# Mean nearest-neighbour distance and density in crystals of three elements, calculated values

The table holds 10 crystals of three elements. It lists their mean nearest-neighbour distance and density. The unnamed code was used to compute these with r2SCAN.

<table>
<tr><th>crystal</th><th>structure</th><th>mean nearest-neighbour distance (Å)</th><th>density (g/cm³)</th></tr>
<tr><td>Sr3SeS2</td><td>P-3m1</td><td>3.05</td><td>3.92</td></tr>
<tr><td>Zr4Al3Ga</td><td>Pmmm</td><td>2.97</td><td>5.61</td></tr>
<tr><td>Rb2SbCl6</td><td>Fm-3m</td><td>2.76</td><td>3.15</td></tr>
<tr><td>RbMgCl3</td><td>P6_3/mmc</td><td>2.70</td><td>2.69</td></tr>
<tr><td>CdHg5S6</td><td>P31m</td><td>2.56</td><td>6.97</td></tr>
<tr><td>TaNbSi4</td><td>F222</td><td>2.54</td><td>7.32</td></tr>
<tr><td>LuTaS2</td><td>P-6m2</td><td>2.53</td><td>8.34</td></tr>
<tr><td>LaLuO3</td><td>P3m1</td><td>2.28</td><td>8.24</td></tr>
<tr><td>Ag3PO4</td><td>R3c</td><td>1.81</td><td>6.36</td></tr>
<tr><td>Hf2CN4</td><td>P-3m1</td><td>1.72</td><td>8.20</td></tr>
</table>

The largest mean nearest-neighbour distance belongs to Sr3SeS2, with 3.05 Å. The smallest belongs to Hf2CN4, with 1.72 Å. Crystals with a higher density mostly have a smaller mean nearest-neighbour distance. This is a tendency, not a strict rule. An exception: Sr3SeS2 has a density of 3.92 g/cm³, above the 2.69 g/cm³ of RbMgCl3. Its mean nearest-neighbour distance, 3.05 Å, is larger than the 2.70 Å of RbMgCl3. Compare LuTaS2 with Hf2CN4. Their densities are close, 8.34 g/cm³ and 8.20 g/cm³. Their mean nearest-neighbour distances are not, 2.53 Å and 1.72 Å.